Calculated band gap, lattice parameter a and density for crystals of space group I4_1/a that contain hydrogen

The numbers below are calculated, not measured. They give band gap, lattice parameter a and density for 7 crystals of space group I4_1/a that contain hydrogen, from PBE runs in VASP. The mean atomic mass is not a result of the runs. It comes from the formula.

```
crystal,mean atomic mass (u),band gap (eV),a (Å),density (g/cm³)
NaAlH4,9.0,4.6,4.9984,1.3
Li4HN,7.1,2.0,4.8405,1.2
TiV2H4,22.0,0.0,5.2112,4.8
ZrV2H4,28.2,0.0,5.4556,5.6
HfV2H4,40.6,0.0,5.4164,8.2
Li4PH,10.0,1.2,5.3046,1.2
ZrNb2H4,40.2,0.0,5.7463,6.8
```

Of all these crystals, ZrNb2H4 has the largest lattice parameter a and Li4HN the smallest. The values are 5.7463 Å and 4.8405 Å. Lattice parameter a and mean atomic mass tend to go together. Where the lattice parameter a is larger, the mean atomic mass is usually higher too. Compare ZrV2H4 with HfV2H4. ZrV2H4 has a larger lattice parameter a (5.4556 Å against 5.4164 Å). Its mean atomic mass, though, is lower: 28.2 u against 40.6 u. The lattice parameter a shows no steady trend in the series TiV2H4 5.2112 Å, ZrV2H4 5.4556 Å, HfV2H4 5.4164 Å, where only one element changes down a group.